# Calculated mean nearest-neighbour distance and density of crystals of four elements

For 7 crystals of four elements, the mean nearest-neighbour distance and density were calculated with r2SCAN, using VASP. The values are collected below. The mean atomic mass needs no calculation of the crystal. It is fixed by the chemical formula.

| crystal | structure | mean atomic mass (u) | mean nearest-neighbour distance (Å) | density (g/cm³) |
|---|---|---|---|---|
| TiTaNbIr9 | P4mm | 171.0 | 2.741 | 19.303 |
| AlAgTeS | P1 | 73.6 | 2.433 | 4.775 |
| Cu3AsSe2S2 | Cmm2 | 61.0 | 2.342 | 5.142 |
| Zr3Hf2TaN6 | P3m1 | 74.6 | 2.249 | 10.679 |
| CaCr4CoO8 | F-43m | 31.1 | 2.000 | 4.643 |
| Ba2TiSi2O8 | P4bm | 39.0 | 1.790 | 4.410 |
| Si4GeSnO12 | C2 | 27.5 | 1.642 | 3.394 |

The mean atomic mass and the mean nearest-neighbour distance tend to go together. A higher mean atomic mass usually comes with a larger mean nearest-neighbour distance. Compare Zr3Hf2TaN6 and AlAgTeS: the mean atomic mass is 74.6 u for Zr3Hf2TaN6 and 73.6 u for AlAgTeS, while the mean nearest-neighbour distance is 2.249 Å and 2.433 Å. So here the higher mean atomic mass goes with the smaller mean nearest-neighbour distance. No crystal here has a mean nearest-neighbour distance above that of TiTaNbIr9, which is 2.741 Å, and none has one below that of Si4GeSnO12, which is 1.642 Å.